Crystals that contain indium: Poisson's ratio and density of states near the Fermi level

The table below lists the Poisson's ratio and density of states near the Fermi level of 14 crystals that contain indium, all calculated with PBEsol in VASP.

```
crystal,Poisson's ratio,DOS within 0.2 eV of the Fermi level (states/eV per atom)
In2CuAu (P-3m1),0.40,0.4
InCuAg2 (P4/mmm),0.39,0.3
In2Cu (CdI2 type),0.38,0.3
ZrIn3 (Cu3Au type),0.38,0.6
InTlPt (half-Heusler),0.38,0.5
InCu3 (Cu3Au type),0.36,0.3
In3Ir2 (P-3m1),0.34,0.6
ZrInNi2 (Heusler),0.33,0.8
In2BSb2As (I-4m2),0.31,0.1
InRu (CsCl type),0.31,1.1
Ti2In (P6_3/mmc),0.30,1.3
InBSbN (R3m),0.29,0.1
Na2AlIn (F-43m),0.26,0.2
SrMg2InSn (I4mm),0.23,0.3
```

The Poisson's ratio is highest for In2CuAu, at 0.40, and lowest for SrMg2InSn, at 0.23. In this table, the Poisson's ratio and the density of states near the Fermi level show no clear relation to each other. Splitting the table in two, we find a mean Poisson's ratio of 0.38 for the 4 crystals that contain copper and of 0.31 for the rest.